For 8 crystals that contain lead, the table gives the formation energy, Debye temperature and Young's modulus. These are calculated values, obtained with r2SCAN in VASP.

```json
[
  {"crystal": "Si5Pb", "structure": "P3m1", "formation energy (eV/atom)": 0.2316, "elastic Debye temperature (K)": 386, "Young's modulus (GPa)": 115.08},
  {"crystal": "PbO2", "structure": "Pbcn", "formation energy (eV/atom)": -0.9986, "elastic Debye temperature (K)": 303, "Young's modulus (GPa)": 121.70},
  {"crystal": "Sn3PbSeS3", "structure": "P4/mmm", "formation energy (eV/atom)": -0.4419, "elastic Debye temperature (K)": 258, "Young's modulus (GPa)": 80.05},
  {"crystal": "Pb4TeS3", "structure": "Pm-3m", "formation energy (eV/atom)": -0.5701, "elastic Debye temperature (K)": 215, "Young's modulus (GPa)": 75.93},
  {"crystal": "KPbCl3", "structure": "cubic perovskite", "formation energy (eV/atom)": -1.6251, "elastic Debye temperature (K)": 168, "Young's modulus (GPa)": 23.93},
  {"crystal": "HgPb3Te4", "structure": "Pm-3m", "formation energy (eV/atom)": -0.3644, "elastic Debye temperature (K)": 163, "Young's modulus (GPa)": 53.53},
  {"crystal": "CsPbBr3", "structure": "cubic perovskite", "formation energy (eV/atom)": -1.5918, "elastic Debye temperature (K)": 136, "Young's modulus (GPa)": 24.20},
  {"crystal": "Hg3PbTe4", "structure": "P-43m", "formation energy (eV/atom)": -0.1735, "elastic Debye temperature (K)": 68, "Young's modulus (GPa)": 9.41}
]
```

The Debye temperature ranges from 68 K for Hg3PbTe4 up to 386 K for Si5Pb. If we compare two crystals, the one with the higher Young's modulus will in most cases also have the higher Debye temperature. PbO2 and Si5Pb go against this. Although PbO2 has the higher Young's modulus of the two (121.70 GPa and 115.08 GPa), its Debye temperature of 303 K is lower than the 386 K of Si5Pb. Averaged over the 3 crystals that contain tellurium, the Debye temperature is 149 K, compared with 250 K for the remaining crystals.